Mean nearest-neighbour distance and elastic constant C33 across crystals of space group I-4m2, computed values

The values in the table are computed ones: the mean nearest-neighbour distance and elastic constant C33 of 10 crystals of space group I-4m2, from PET-OMat-S runs in UPET 0.3.1.

| crystal | mean nearest-neighbour distance (Å) | C33 (GPa) |
|---|---|---|
| In5Sb3As2 | 2.7731 | 59.0 |
| Mg5Se3S2 | 2.5265 | 61.0 |
| Cs2RbGa9 | 2.8716 | 63.1 |
| SiGe9 | 2.4771 | 100.5 |
| GaIn5Pt3 | 2.7576 | 117.1 |
| LaMnCrGe2 | 2.6369 | 124.4 |
| Mg4CdO5 | 2.0215 | 139.4 |
| TiMoC | 2.0496 | 219.5 |
| TaSi2BiO8 | 1.7487 | 431.1 |
| Al2InB5N8 | 1.6605 | 471.3 |

The elastic constant C33 spans the range from 59.0 GPa for In5Sb3As2 to 471.3 GPa for Al2InB5N8. If you compare two crystals from the table, the one with the higher elastic constant C33 usually has the smaller mean nearest-neighbour distance. An example that breaks the trend is GaIn5Pt3, which has a higher elastic constant C33 than Mg5Se3S2 (117.1 GPa and 61.0 GPa) but a mean nearest-neighbour distance that is larger (2.7576 Å and 2.5265 Å).